This table holds the density and mean nearest-neighbour distance that I calculated for 8 elemental crystals. The calculations were done with SG4 in VASP 6.6.1.

```
crystal  structure  density (g/cm³)  mean nearest-neighbour distance (Å)
Re             hcp             21.2                               2.7319
Ti             hcp              4.7                               2.8424
Mo             bcc             10.4                               2.7117
W              bcc             19.4                               2.7349
Pd             fcc             12.2                               2.7391
Ag             bcc             10.7                               2.7934
Pd             hcp             12.1                               2.7183
Au             hcp             19.3                               2.8580
```

I see no clear relation between the mean nearest-neighbour distance and the density in this table. Of all the crystals, Re has the highest density, at 21.2 g/cm³, and Ti has the lowest, at 4.7 g/cm³.